Calculated effective electron mass, band gap and volume per atom of crystals of space group Pm

Below are 11 crystals of space group Pm. For each, the effective electron mass, band gap and volume per atom were calculated. The calculations used PBEsol in the unnamed plane-wave code.

| crystal | electron mass (mₑ) | band gap (eV) | volume per atom (Å³) |
|---|---|---|---|
| Zr2HfSiO8 | 0.70 | 2.763 | 11.44 |
| SiC3N4 | 0.75 | 1.304 | 7.42 |
| LaLu2YO6 | 0.60 | 3.534 | 13.60 |
| Zn2CdHgSeS3 | 0.07 | 0.433 | 22.76 |
| Al4Ga4As5P3 | 0.15 | 1.017 | 21.78 |
| Zn2CdHgSe2S2 | 0.06 | 0.361 | 23.59 |
| Y7ScO12 | 0.72 | 2.677 | 12.34 |
| Mg3CoO4 | 0.40 | 0.596 | 11.71 |
| HfTi2SiO8 | 1.06 | 1.770 | 10.24 |
| Sc3AlN4 | 0.51 | 0.827 | 12.38 |
| ZrHfSi3GeN8 | 1.02 | 2.189 | 12.42 |

Where the effective electron mass is larger, the band gap is mostly larger too. HfTi2SiO8 is an exception. Its effective electron mass is larger than that of LaLu2YO6, 1.06 mₑ against 0.60 mₑ. Yet its band gap is smaller, 1.770 eV against 3.534 eV. For LaLu2YO6, the band gap is 3.534 eV. No other crystal here reaches that. At the other end stands Zn2CdHgSe2S2, with 0.361 eV. Of the crystals listed, 5 contain oxygen. Their band gap averages 2.268 eV, against 1.022 eV for the others.